**Band gaps of crystals of three elements**

For 6 crystals of three elements, the band gaps were calculated with revPBE, using GPAW, and are listed in the table. Structural relaxation was done beforehand, with r2SCAN. Unlike the other columns, the mean atomic mass is taken from the formula, not calculated.

| crystal | mean atomic mass (u) | band gap (eV) |
|---|---|---|
| CdSnSe2 (P-4m2) | 97.3 | 0.41 |
| Pt6Si2Ge (P-6) | 144.4 | 0.00 |
| Si3SnO8 (C2/m) | 27.6 | 3.29 |
| Ag2AuBi (F-43m) | 155.4 | 0.00 |
| Cu2AuBi (F-43m) | 133.3 | 0.00 |
| ZrHf3O8 (P-4m2) | 62.9 | 4.44 |

Crystals with a larger band gap tend to have a lower mean atomic mass. For ZrHf3O8 and Si3SnO8, the relation is reversed. The band gap of ZrHf3O8 is larger (4.44 eV against 3.29 eV), but its mean atomic mass is higher (62.9 u against 27.6 u).